# Band gap and volume per atom for a set of crystals of space group P1 that contain germanium

All the values in the table below come from calculations, not measurements: PBEsol in VASP was used to work out the band gap and volume per atom of 20 crystals of space group P1 that contain germanium.

| crystal | band gap (eV) | volume per atom (Å³) |
|---|---|---|
| SiGe3N4O2 | 3.3 | 13.355 |
| Al3Pd2Pt2Ge | 0.0 | 14.517 |
| Li4GeSn3N4O4 | 1.8 | 12.439 |
| Mg3Zn2GeO6 | 1.4 | 11.862 |
| Zn2Ge2SbAsP2 | 0.4 | 22.265 |
| Cu2HgGeS4 | 0.0 | 19.845 |
| Ti3GeN4O2 | 2.2 | 15.827 |
| Cd4Si3GeAs4P4 | 0.9 | 22.610 |
| Hg2GeSnSb3P | 0.0 | 30.121 |
| Cu4SiGeS6 | 0.5 | 17.523 |
| SiGe2CN4O2 | 3.6 | 11.055 |
| TiSiGe2N4O2 | 2.7 | 13.991 |
| Si3Ge5 | 0.0 | 19.629 |
| Li4SiGeS6 | 2.6 | 19.529 |
| LaYSiGeO7 | 4.3 | 14.131 |
| CdCu2GeS4 | 0.3 | 19.414 |
| PdPt7Si7Ge | 0.0 | 15.011 |
| MgGeSbAs | 0.0 | 27.761 |
| ScInSiGeO7 | 3.3 | 12.241 |
| Cd4Si2GeSnN8 | 1.1 | 12.998 |

Splitting the table in two is useful here: the 8 crystals that contain oxygen average 2.8 eV in band gap, and the others average 0.5 eV. There is a tendency here: the larger the band gap, the smaller the volume per atom. It does not hold for every pair. Compare Cd4Si3GeAs4P4 with Al3Pd2Pt2Ge. Although Cd4Si3GeAs4P4 has the larger band gap of the two (0.9 eV and 0.0 eV), its volume per atom of 22.610 Å³ is larger than the 14.517 Å³ of Al3Pd2Pt2Ge.